Data set: density of states near the Fermi level and lattice parameter a of crystals with the cubic perovskite structure that contain oxygen

We calculate the density of states near the Fermi level and lattice parameter a of 6 crystals with the cubic perovskite structure that contain oxygen with vdW-DF-cx, running SIESTA, and collect the results in this table. The calculations do not produce the mean atomic mass. We compute it from the formula.

```
crystal  mean atomic mass (u)  DOS within 0.2 eV of the Fermi level (states/eV per atom)  a (Å)
LaAuO3                     77                                                       0.15   4.14
LaAgO3                     59                                                       0.18   4.07
LaCuO3                     50                                                       0.23   3.84
BaTaO3                     73                                                       0.23   4.09
BaNbO3                     56                                                       0.25   4.09
BaScO3                     46                                                       1.07   4.16
```

The data show a tendency for the mean atomic mass to fall as the density of states near the Fermi level rises, so crystals with a higher density of states near the Fermi level mostly show a lower mean atomic mass. Compare BaTaO3 with LaAgO3: BaTaO3 has a higher density of states near the Fermi level (0.23 states/eV per atom against 0.18 states/eV per atom), and still its mean atomic mass is higher (73 u against 59 u). The mean density of states near the Fermi level is 0.19 states/eV per atom among the 3 crystals that contain lanthanum and 0.52 states/eV per atom among the others. The density of states near the Fermi level falls steadily as one element moves down its group: LaCuO3 0.23 states/eV per atom, LaAgO3 0.18 states/eV per atom, LaAuO3 0.15 states/eV per atom. The density of states near the Fermi level ranges from 0.15 states/eV per atom for LaAuO3 to 1.07 states/eV per atom for BaScO3.